A table of distance to the site's neighbours and change in volume per atom for point defects in crystals that contain oxygen

The table below lists the distance to the site's neighbours and change in volume per atom of 18 point defects in crystals that contain oxygen, all calculated with PET-OMAD-S in UPET 0.3.1.

| crystal | crystal structure | defect | mean distance to neighbours (Å) | change in volume (%) |
|---|---|---|---|---|
| Sr2TiNbO6 | P4/mmm | 16.7% As | 2.2968 | 18.0 |
| BaWO4 | I4_1/a | 12.5% Se | 2.3230 | 15.1 |
| BaSn2PbO6 | Amm2 | 16.7% F | 2.3509 | 10.5 |
| SiGeO4 | P2_1/c | 16.7% In | 2.0619 | 5.2 |
| Ba2LaTaO6 | R-3 | 16.7% F | 2.2424 | 3.2 |
| Na2LiSbO4 | P-6m2 | Zn-doped, −1% biaxial strain in the (0001) plane, cell of 32 atoms | 1.9622 | 2.3 |
| CaCuO2 | P4/mmm | 12.5% Ag | 2.0307 | 1.9 |
| CuOsO3 | R-3c | Au-doped, cell of 40 atoms | 2.1098 | 1.5 |
| ReW2O9 | Cmmm | Nb-doped, cell of 24 atoms | 1.9732 | 0.8 |
| LiNbO3 | R3c | 12.5% Cu | 2.3592 | 0.5 |
| ScAlCO | R-3m | N-doped, cell of 32 atoms | 1.9730 | -0.7 |
| SrSiO3 | cubic perovskite | Ca-doped, cell of 40 atoms | 2.5496 | -0.8 |
| Hg6Si2O7 | C2/m | 8.33% Cd | 2.1148 | -0.8 |
| GaIn3O6 | R3 | Si-doped, cell of 40 atoms | 1.8472 | -1.2 |
| KLaO2 | R-3m | Y-doped, cell of 28 atoms | 2.3001 | -1.3 |
| Rh3IrO8 | C2/m | Al-doped, cell of 24 atoms | 1.9083 | -1.5 |
| TiSn3O8 | Immm | 11.1% Al | 1.9570 | -1.9 |
| BaTi2As2O | P4/mmm | La-doped, cell of 24 atoms | 3.7363 | -2.8 |

The largest change in volume per atom we found belongs to Sr2TiNbO6 with 16.7% As, at 18.0 %. The smallest belongs to La-doped BaTi2As2O, at -2.8 %. Comparing the distance to the site's neighbours with the change in volume per atom does not show a clear pattern for these crystals. BaWO4 with 12.5% Se (2.3230 Å) and LiNbO3 with 12.5% Cu (2.3592 Å) hardly differ in distance to the site's neighbours. Their changes in volume per atom, however, are 15.1 % and 0.5 %.